# Properties of crystals of space group P3m1 that contain sulfur: density, volume per atom and formation energy

In the following table, 15 crystals of space group P3m1 that contain sulfur are compared by their density, volume per atom and formation energy, as calculated with SevenNet-l3i5+D3(BJ) in SevenNet 0.13.0.

```
crystal     density (g/cm³)  volume per atom (Å³)  formation energy (eV/atom)
Hf2SeS3                6.55                  22.5                      -1.611
Zr2Se3S                5.20                  24.0                      -1.395
HfSnSeS3               5.71                  22.9                      -1.027
ZrSnSeS3               4.63                  23.0                      -1.000
TiSnSe3S               5.34                  22.6                      -0.777
Al4Se3S                3.24                  24.2                      -0.717
TiSn2Se3S3             5.05                  22.6                      -0.694
HfSn3Se6S2             5.96                  24.9                      -0.673
Ga3InSe3S              4.90                  25.1                      -0.550
GaIn3Se3S              5.12                  27.7                      -0.519
W2TeSe2S               9.34                  20.3                      -0.515
Ga4TeSe2S              4.87                  25.4                      -0.506
In4TeSeS2              5.14                  29.5                      -0.474
In4TeSe2S              5.30                  30.4                      -0.448
Sn2Se3S                5.54                  25.3                      -0.407
```

Values of the volume per atom extend from 30.4 Å³ in the case of In4TeSe2S to 20.3 Å³ in the case of W2TeSe2S. A larger volume per atom tends to go with a higher formation energy, although the relation is not strict. Against this tendency, the formation energy of Zr2Se3S is lower than that of W2TeSe2S, -1.395 eV/atom as opposed to -0.515 eV/atom, even though Zr2Se3S has the larger volume per atom of the two (24.0 Å³ as opposed to 20.3 Å³). Taken as a group, the 4 crystals that contain indium average 28.2 Å³ in volume per atom. The others average 23.4 Å³. Although the volume per atom of Zr2Se3S (24.0 Å³) is close to that of Al4Se3S (24.2 Å³), the two crystals differ markedly in formation energy, with -1.395 eV/atom and -0.717 eV/atom.

Calculations of this kind do not show whether all of these crystals can be made, and some of them exist only on paper.